For 15 crystals that contain germanium, the formation energy, Poisson's ratio, bulk modulus and mean nearest-neighbour distance come from calculations with PBE in CP2K. The table collects them.

| crystal | structure | formation energy (eV/atom) | Poisson's ratio | bulk modulus (GPa) | mean nearest-neighbour distance (Å) |
|---|---|---|---|---|---|
| SiGeO4 | I-4 | -2.0856 | 0.17 | 29 | 1.6601 |
| SiGe2Pb | F-43m | 0.2320 | 0.25 | 46 | 2.5379 |
| Si2GeSn | Fmm2 | 0.2038 | 0.26 | 57 | 2.4767 |
| Si3GeSn2 | Imm2 | 0.1518 | 0.22 | 59 | 2.5282 |
| SiGe9 | R3m | 0.0121 | 0.20 | 60 | 2.4790 |
| SiGe2 | C2/m | 0.0135 | 0.20 | 69 | 2.4095 |
| Ge7C | P-43m | 0.3130 | 0.22 | 71 | 2.2693 |
| Ge3C | P-4m2 | 0.5486 | 0.22 | 88 | 2.2019 |
| LaMoGe3 | P6_3/mmc | -0.4155 | 0.24 | 104 | 2.7257 |
| HfGe | rock salt | -0.5979 | 0.31 | 115 | 2.7205 |
| TiTaGe2 | R-3m | -0.2173 | 0.32 | 129 | 2.6027 |
| ZrTaGe2 | R-3m | -0.3508 | 0.30 | 130 | 2.6623 |
| Ni3PtSiGe3 | Pm | -0.3636 | 0.31 | 136 | 2.3754 |
| Mg2ZrGeO6 | R3 | -2.5033 | 0.27 | 137 | 1.9914 |
| LaTaGe2O8 | I-4m2 | -2.2035 | 0.33 | 161 | 1.8649 |

The highest Poisson's ratio belongs to LaTaGe2O8, at 0.33. The lowest belongs to SiGeO4, at 0.17. Crystals with a higher Poisson's ratio mostly have a higher bulk modulus as well. SiGe2Pb and SiGe2 break the tendency. With 0.25, SiGe2Pb has a higher Poisson's ratio than SiGe2, which has 0.20. Yet the bulk modulus of SiGe2Pb, 46 GPa, is lower than that of SiGe2, 69 GPa.

These calculations do not show whether all of these crystals can be made. Some exist only on paper.